Point defects in crystals that contain tungsten: defect formation energy, maximum shift of a host atom, density of states near the Fermi level and outward shift of the neighbours

The defect formation energy, maximum shift of a host atom, density of states near the Fermi level and outward shift of the neighbours given here for 10 point defects in crystals that contain tungsten are computed values. They come from PBE+D3(BJ) calculations carried out with GPAW.

| crystal | crystal structure | defect | defect formation energy (eV) | max. shift of a host atom (Å) | DOS within 0.4 eV of the Fermi level (states/eV per atom) | mean outward shift of neighbours (Å) |
|---|---|---|---|---|---|---|
| NbWSe4 | P-6m2 | Se vacancy (next to 3 Nb), cell of 23 atoms | 2.61 | 0.29 | 0.277 | 0.16 |
| TaNbW2S8 | Imm2 | S vacancy (site 2 of 4), cell of 23 atoms | 2.98 | 0.29 | 0.250 | 0.13 |
| NbWMo2S8 | Pmm2 | S vacancy (site 1 of 4), cell of 23 atoms | 3.47 | 0.05 | 0.325 | -0.02 |
| VWS4 | P-6m2 | S vacancy (next to 3 W), cell of 23 atoms | 3.47 | 0.05 | 0.336 | -0.04 |
| TaW2MoS8 | P-6m2 | S vacancy (site 3 of 4), cell of 35 atoms | 3.60 | 0.03 | 0.188 | -0.03 |
| TaW3SeS7 | P3m1 | S vacancy (site 2 of 7), cell of 35 atoms | 3.69 | 0.04 | 0.199 | -0.02 |
| TaWSe2S2 | P3m1 | S vacancy (next to 3 W), cell of 23 atoms | 3.98 | 0.04 | 0.409 | -0.04 |
| NbWSe2S2 | P3m1 | W vacancy, cell of 23 atoms | 5.24 | 0.11 | 0.659 | 0.01 |
| TaWS4 | P-6m2 | W vacancy, cell of 23 atoms | 6.34 | 0.08 | 0.636 | 0.04 |
| Ta2WMoS8 | Pmm2 | Ta vacancy (site 1 of 2), cell of 23 atoms | 6.38 | 0.08 | 0.490 | 0.03 |

Crystals with a larger maximum shift of a host atom tend to have a larger outward shift of the neighbours. The trend is not strict. An example against the trend is the S vacancy in VWS4. Its maximum shift of a host atom of 0.05 Å exceeds the 0.04 Å of the S vacancy in TaW3SeS7. Its outward shift of the neighbours of -0.04 Å is nonetheless smaller than that of the S vacancy in TaW3SeS7, which is -0.02 Å. Of the crystals listed, 4 contain niobium. These have a mean maximum shift of a host atom of 0.18 Å, compared with 0.05 Å for the remainder.

All defects are neutral. Their energies refer to atoms exchanged with the pure elements.